# Results for crystals of space group Pm that contain carbon: mean nearest-neighbour distance, formation energy and density

Below are the mean nearest-neighbour distance, formation energy and density of 18 crystals of space group Pm that contain carbon. All values come from PBEsol calculations run in VASP.

| crystal | mean nearest-neighbour distance (Å) | formation energy (eV/atom) | density (g/cm³) |
|---|---|---|---|
| Si2C | 1.90 | 0.40 | 2.891 |
| Si3CN4 | 1.64 | −0.50 | 2.974 |
| Si3C3N8 | 1.53 | −0.26 | 3.368 |
| Si8GeSnC6 | 1.96 | 0.17 | 4.000 |
| Si5Ge5SnC | 2.26 | 0.22 | 4.347 |
| VSiC2 | 1.91 | −0.12 | 4.462 |
| Si5Ge4Sn3C4 | 2.11 | 0.36 | 5.180 |
| Zr3Si5Ge4C4 | 2.12 | −0.06 | 5.255 |
| TaSi5Ge4C2 | 2.13 | 0.20 | 5.489 |
| Ti4NbRuC3N3 | 2.09 | −1.01 | 6.488 |
| Zr2CN | 2.29 | −1.33 | 7.047 |
| NbVCN | 2.13 | −0.75 | 7.162 |
| V2WCN2 | 1.95 | −0.69 | 9.183 |
| Ta2Nb2V2C5N | 2.08 | −0.24 | 9.199 |
| TiTaNbC3 | 2.18 | −0.78 | 9.293 |
| ZrHf2BCN | 2.30 | −1.22 | 10.722 |
| ZrHf3SiCN2 | 2.31 | −1.15 | 10.739 |
| ZrWC | 2.36 | 0.00 | 12.163 |

The density ranges from 2.891 g/cm³ for Si2C to 12.163 g/cm³ for ZrWC. There is a positive tendency: where the density is higher, the mean nearest-neighbour distance is usually larger. One exception is V2WCN2 compared with Si5Ge5SnC. Its density of 9.183 g/cm³ exceeds the 4.347 g/cm³ of Si5Ge5SnC, while its mean nearest-neighbour distance of 1.95 Å is smaller than the 2.26 Å of Si5Ge5SnC.